**Calculated elastic constant C12, mean nearest-neighbour distance, elastic constant C11 and elastic constant C13: crystals that contain silver**

Here you find 13 crystals that contain silver. For each of them, the elastic constant C12, mean nearest-neighbour distance, elastic constant C11 and elastic constant C13 were calculated with PET-OMat-S in UPET, and the table shows the results.

| crystal | structure | C12 (GPa) | mean nearest-neighbour distance (Å) | C11 (GPa) | C13 (GPa) |
|---|---|---|---|---|---|
| Zr2AgPt | P4/mmm | 128.43 | 2.917 | 136.04 | 117 |
| ZnAg2SiSe4 | I-4 | 44.74 | 2.431 | 69.50 | 43 |
| Cs5AgSe3 | P-62m | 17.54 | 3.203 | 20.42 | 2 |
| ZrTiAg | P4/nmm | 96.80 | 2.872 | 114.87 | 78 |
| AgAu2Bi | P-6m2 | 76.69 | 2.809 | 64.60 | 68 |
| Al2Co2Ag | R-3m | 106.45 | 2.535 | 182.28 | 72 |
| CoAgW4 | R-3m | 196.36 | 2.459 | 340.06 | 123 |
| NiAgIr2 | P4/mmm | 196.58 | 2.692 | 323.72 | 180 |
| Al4Ni2AgRu | P4/mmm | 70.02 | 2.577 | 246.02 | 138 |
| Ni3AgN | Pm-3m | 134.14 | 2.068 | 290.33 | 134 |
| ScAgS2 | R3m | 40.18 | 2.519 | 98.19 | 50 |
| Al4CoNi2Ag | P4/mmm | 56.29 | 2.532 | 245.33 | 131 |
| Ti3Ag5 | P4/mmm | 121.52 | 2.837 | 107.42 | 92 |

With 340.06 GPa, the elastic constant C11 of CoAgW4 is the highest in this table. The elastic constant C11 of Cs5AgSe3, 20.42 GPa, is the lowest. On the whole, the elastic constant C11 rises with the elastic constant C13: where the elastic constant C13 is higher, the elastic constant C11 is mostly higher too. One exception is Al4Ni2AgRu, whose elastic constant C13 of 138 GPa is higher than the 123 GPa of CoAgW4, whilst its elastic constant C11, 246.02 GPa, is lower than 340.06 GPa.